Computed formation energy and maximum atomic spin moment of crystals of three elements

We computed formation energy and maximum atomic spin moment with rSCAN in VASP for 8 crystals of three elements, and the table gives the results.

```
crystal            formation energy (eV/atom)  max. spin moment of an atom (μB)
NdAu2Si2 (I4/mmm)                     -0.6483                               2.9
TiAl10W (P312)                        -0.1952                               0.8
MnInCo2 (Heusler)                     -0.0063                               3.5
TaCrC2 (P4/mmm)                       -0.3500                               2.6
VWSb2 (P-6m2)                          0.3398                               1.2
NdAu2Sn2 (I4/mmm)                     -0.5592                               3.0
Al2CoNi (P4/mmm)                      -0.6294                               0.7
NdAu2Ge2 (I4/mmm)                     -0.5831                               2.9
```

For these crystals, the maximum atomic spin moment does not follow the formation energy in any consistent way. Among the crystals that contain gold, 3 in number, the mean maximum atomic spin moment is 2.9 μB. For the other crystals it is 1.8 μB. The largest maximum atomic spin moment in the table belongs to MnInCo2 (3.5 μB), the smallest to Al2CoNi (0.7 μB).